**C-axis product of resistivity and mean free path and elastic constant C11 of crystals of space group P4/mmm that contain tin**

We calculated the c-axis product of resistivity and mean free path and elastic constant C11 of 8 crystals of space group P4/mmm that contain tin with PBEsol in the unnamed plane-wave code. The table gives the values.

| crystal | c-axis product of resistivity and mean free path (×10⁻¹⁶ Ω m²) | C11 (GPa) |
|---|---|---|
| CoNiSn2 | 13.205 | 177.2 |
| CoAuSn4 | 13.053 | 125.0 |
| AgAu2Sn | 11.299 | 123.3 |
| AuPdSn4 | 10.700 | 97.8 |
| NiAuSn4 | 10.614 | 108.3 |
| InAg2Sn | 10.061 | 97.5 |
| InAuSn2 | 8.730 | 74.5 |
| InCuSn2 | 7.949 | 67.9 |

Of the crystals in the table, CoNiSn2 had the highest elastic constant C11, at 177.2 GPa, and InCuSn2 the lowest elastic constant C11, at 67.9 GPa. Across the table, the elastic constant C11 was generally higher for crystals whose c-axis product of resistivity and mean free path was larger. Against this tendency, AuPdSn4 had a larger c-axis product of resistivity and mean free path than NiAuSn4 (10.700 ×10⁻¹⁶ Ω m² against 10.614 ×10⁻¹⁶ Ω m²) but an elastic constant C11 that was lower (97.8 GPa against 108.3 GPa). Averaged over the 3 crystals that contain indium, the elastic constant C11 was 80.0 GPa. For the other crystals, the mean was 126.3 GPa. With a c-axis product of resistivity and mean free path of 13.205 ×10⁻¹⁶ Ω m² for CoNiSn2 and 13.053 ×10⁻¹⁶ Ω m² for CoAuSn4, the two crystals were close in c-axis product of resistivity and mean free path, yet their elastic constant C11 came out clearly apart, at 177.2 GPa and 125.0 GPa.